## The effective hole mass, band gap and effective electron mass of crystals of space group Cm compared

Here we look at 11 crystals of space group Cm. Their effective hole mass, band gap and effective electron mass, given in the table, come from calculations with r2SCAN carried out in the unnamed plane-wave code. The mean atomic mass is fixed by the formula, so it is not among the calculated results.

| crystal | hole mass (mₑ) | mean atomic mass (u) | band gap (eV) | electron mass (mₑ) |
|---|---|---|---|---|
| AlIn7N8 | 0.2 | 58.9 | 0.5 | 0.06 |
| AlGaInAsP2 | 0.2 | 58.1 | 1.4 | 0.15 |
| Al4Ga2As3P2N | 0.3 | 45.7 | 0.4 | 0.15 |
| Na4Mg4SbP3 | 0.4 | 33.7 | 0.7 | 0.17 |
| MgZn2Te2Se | 0.4 | 81.5 | 1.5 | 0.17 |
| Mg3Be2CdTe6 | 0.5 | 80.7 | 2.7 | 0.20 |
| SiC11 | 0.5 | 13.4 | 2.4 | 0.61 |
| Mg4BeCdTe6 | 0.5 | 82.0 | 2.8 | 0.19 |
| Mg5HgSe2S4 | 0.6 | 50.7 | 2.1 | 0.26 |
| Ag3TeC3S2N3 | 0.7 | 49.4 | 2.5 | 0.52 |
| SiGe3Sn2N8 | 0.8 | 42.5 | 1.6 | 0.19 |

The effective hole mass and the effective electron mass tend to rise together: where the effective hole mass is larger, the effective electron mass is usually larger too. One exception is SiGe3Sn2N8 compared with SiC11. Its effective hole mass of 0.8 mₑ exceeds the 0.5 mₑ of SiC11, while its effective electron mass of 0.19 mₑ is smaller than the 0.61 mₑ of SiC11. For the 3 crystals that contain aluminium, the effective hole mass averages 0.2 mₑ, whereas the remaining crystals have a mean of 0.6 mₑ.